Crystals of space group C2/m: bulk modulus, minimum optical phonon frequency, density and Debye temperature

For 13 crystals of space group C2/m, we calculated bulk modulus, minimum optical phonon frequency, density and Debye temperature with PET-OMat-S in UPET. The results are in the table.

| crystal | bulk modulus (GPa) | min. optical phonon at Γ (cm⁻¹) | density (g/cm³) | elastic Debye temperature (K) |
|---|---|---|---|---|
| TaNb4P5 | 160.89 | -65.30 | 7.08 | 347 |
| HfW2Si6 | 172.45 | 113.43 | 9.08 | 505 |
| CrW7 | 282.79 | 110.82 | 17.73 | 365 |
| TaIr5 | 312.66 | 110.87 | 21.09 | 391 |
| LiPSe2 | 18.26 | 58.33 | 3.77 | 218 |
| NbCr3C4 | 207.80 | -65.60 | 6.55 | 672 |
| Al2NiAg | 106.67 | 98.21 | 6.26 | 323 |
| Na2CoSnO4 | 97.98 | 147.01 | 5.05 | 488 |
| Ge3Pb | 45.48 | 24.33 | 6.20 | 211 |
| Zr2HfVN4 | 237.81 | -83.17 | 8.58 | 569 |
| FePd3 | 139.26 | 104.99 | 11.10 | 352 |
| CoNi3Pt2 | 206.84 | 77.58 | 13.68 | 374 |
| FeCo4 | 173.39 | 136.06 | 8.77 | 447 |

The highest bulk modulus is found for TaIr5 (312.66 GPa), the lowest bulk modulus for LiPSe2 (18.26 GPa). Crystals with a higher density mostly have a higher bulk modulus as well. Compare FePd3 and NbCr3C4. FePd3 has a higher density (11.10 g/cm³, against 6.55 g/cm³ for NbCr3C4), but a lower bulk modulus (139.26 GPa, against 207.80 GPa).

Negative values in this table mark imaginary phonon frequencies. Where one appears, the structure is not stable in this form.